Results for films that contain arsenic: band gap, ionisation energy, surface energy and mean nearest-neighbour distance

This table covers 12 films that contain arsenic. Their band gap, ionisation energy, surface energy and mean nearest-neighbour distance come from PBEsol calculations run in GPAW 26.7.0.

```
crystal          crystal structure    film  band gap (eV)  ionisation energy (eV)  surface energy (J/m²)  mean nearest-neighbour distance (Å)
B3BiSbAs(11-20)               P3m1   7.3 Å          0.159                   4.656                   1.10                                2.145
AlAs(110)              zinc blende  10.0 Å          0.690                   5.354                   0.82                                2.445
In6AsP5(010)                    Cm   6.3 Å          0.423                   5.114                   0.74                                2.534
BaCdAsF(100)                P4/nmm  10.9 Å          0.827                   3.596                   0.68                                2.624
AlGa2SbAs2(100)             Pmn2_1   8.2 Å          0.831                   4.962                   0.64                                2.480
BeGeAs2(11-20)                P3m1   3.8 Å          1.401                   5.600                   0.64                                2.229
AlInAsP(11-20)                 R3m   8.1 Å          1.243                   5.346                   0.64                                2.430
AlInSbAs(11-20)                R3m   8.7 Å          0.899                   4.959                   0.57                                2.544
Ga3AlAs4(11-20)               P3m1   4.0 Å          1.809                   5.604                   0.56                                2.408
In3SbAsP(100)                 Imm2  10.9 Å          0.492                   4.670                   0.53                                2.613
GaAs(001)                     Pa-3   6.9 Å          1.239                   5.253                   0.39                                2.437
Ga2AsCl(100)                Pmn2_1   8.0 Å          1.225                   5.305                   0.21                                2.406
```

Of all entries, Ga3AlAs4(11-20) reaches the largest band gap (1.809 eV) and B3BiSbAs(11-20) the smallest (0.159 eV). The ionisation energy and the band gap mostly rise together across the table.

The tendency fails for AlAs(110) and AlInSbAs(11-20). Although AlAs(110) has the higher ionisation energy, 5.354 eV against 4.959 eV, its band gap of 0.690 eV is smaller than the 0.899 eV of AlInSbAs(11-20). In6AsP5(010) is a further exception. Its ionisation energy is higher than that of BaCdAsF(100) (5.114 eV against 3.596 eV), yet its band gap is smaller than that of BaCdAsF(100) (0.423 eV against 0.827 eV). Averaged over the 4 crystals that contain antimony, the band gap is 0.595 eV, against 1.107 eV for the rest.